This data set lists the maximum zone-centre phonon frequency without LO shift, elastic constant C11 and Young's modulus of 20 crystals of three elements, all calculated with PET-OMat-S in UPET.

```
crystal    structure  max. phonon at Γ, no LO shift (cm⁻¹)  C11 (GPa)  Young's modulus (GPa)
Sn6BiAs3        R-3m                                113.72       46.7                     12
Cr4MoN5        P-6m2                                641.99      587.1                    441
Ta2CoCu       P4/mmm                                214.60      265.4                    112
Sc2Fe17C3       R-3m                                717.28      224.9                    172
BaAl3Cu         I4mm                                262.13       95.1                     78
MnFe2Ni9       P-3m1                                292.02      331.8                    240
KNaSn7          P3m1                                127.30       39.9                     16
NbCo2Ag      Heusler                                220.56      209.5                    138
NiAgSn2        P-3m1                                208.70      102.8                     72
Al6Co2Ni       P-3m1                                311.24      168.7                    114
Ta2CoRu       P4/mmm                                161.69      273.6                    123
NbAl2Ni        I-4m2                                364.77      186.4                    124
AlGa7Sb8       P-4m2                                323.94       90.6                     73
Ga5SbAs4         R3m                                253.52      107.3                     88
Ti2Si3C5         R3m                                810.78      335.9                    223
MnHgS2         P-4m2                                268.88       81.5                     42
Al3NiPt         P3m1                                370.39      228.3                    193
FeCoN2         P-4m2                                610.83      337.1                    137
W3P2C            R32                                471.10      407.2                    363
V6PtSi          Pm-3                                320.99      371.9                    236
```

Of all entries, Cr4MoN5 has the highest elastic constant C11, at 587.1 GPa, while KNaSn7 has the lowest elastic constant C11, at 39.9 GPa. Across the table, crystals with a higher elastic constant C11 tend to have a higher Young's modulus as well, although the trend is not strict. An example that runs the other way is Ta2CoCu, whose elastic constant C11 of 265.4 GPa is higher than the 209.5 GPa of NbCo2Ag, while its Young's modulus, 112 GPa, is lower than the 138 GPa found for NbCo2Ag. Averaged over the 3 crystals that contain tin, the elastic constant C11 is 63.1 GPa. For the remaining crystals the mean is 253.1 GPa.